Crystals of three elements compared by band gap and formation energy

Using GPAW 26.7.0 and the r2SCAN method, we computed the band gap and formation energy for 10 crystals of three elements, and the table gathers them in one place. One column is different in kind: the mean atomic mass is simply worked out from the formula of each crystal.

```
crystal            mean atomic mass (u)  band gap (eV)  formation energy (eV/atom)
TaSi2C3 (I-4m2)                      46           0.00                       0.008
ZrW3Si8 (Amm2)                       72           0.00                      -0.058
MgInAg2 (Heusler)                    89           0.00                      -0.167
MnCo2Ge (Heusler)                    61           0.00                      -0.288
Ta2PC (P6_3/mmc)                    101           0.00                      -0.858
Al5InN6 (C2/m)                       28           4.15                      -1.025
K2SnI6 (P2_1/c)                     106           1.17                      -1.165
Al3InO6 (Cm)                         29           4.03                      -2.757
TiSiO4 (Pmma)                        23           3.82                      -3.016
LuBO3 (R-3c)                         47           5.74                      -3.316
```

Crystals with a higher formation energy tend to have a smaller band gap. The tendency does not hold everywhere. Compared with TiSiO4, Al5InN6 has a higher formation energy (-1.025 eV/atom against -3.016 eV/atom) but a larger band gap (4.15 eV against 3.82 eV). If we separate the 3 crystals that contain oxygen from the rest, the mean band gap comes to 4.53 eV for that group and 0.76 eV for the others.